## Crystals that contain selenium: band gaps

The table below lists the band gaps of 10 crystals that contain selenium, as calculated with PBE+D3(BJ) in ABINIT 10.8.3. The crystal structures used here had previously been relaxed with PBEsol. The mean atomic mass requires no calculation of the kind described above, since it is fixed by the formula.

```
crystal	mean atomic mass (u)	band gap (eV)
Zn2HgTe2Se (P3m1)	110.92	0.0
Cd2HgSe3 (P3m1)	110.39	0.0
LiBiSe2 (R-3m)	93.47	1.0
MgCd2Se3 (I-4m2)	81.01	1.2
Cd3SeS2 (I-4m2)	80.05	0.9
Zn3CdSe2S2 (Cmm2)	66.33	1.3
MgZn2CdSe2S2 (P2)	61.19	1.6
Mg2ZnCdSe2S2 (Cmm2)	56.06	1.9
Mg3CdSe2S2 (Cmm2)	50.92	2.2
Ba2SeSO6 (Pm)	48.17	3.8
```

In most cases, the crystals whose mean atomic mass is higher are those whose band gap is smaller. Consider, as a counterexample, LiBiSe2 and Cd3SeS2. The mean atomic mass is 93.47 u for LiBiSe2 and 80.05 u for Cd3SeS2, whereas the band gap is 1.0 eV and 0.9 eV, so the band gap of LiBiSe2 is larger despite its higher mean atomic mass.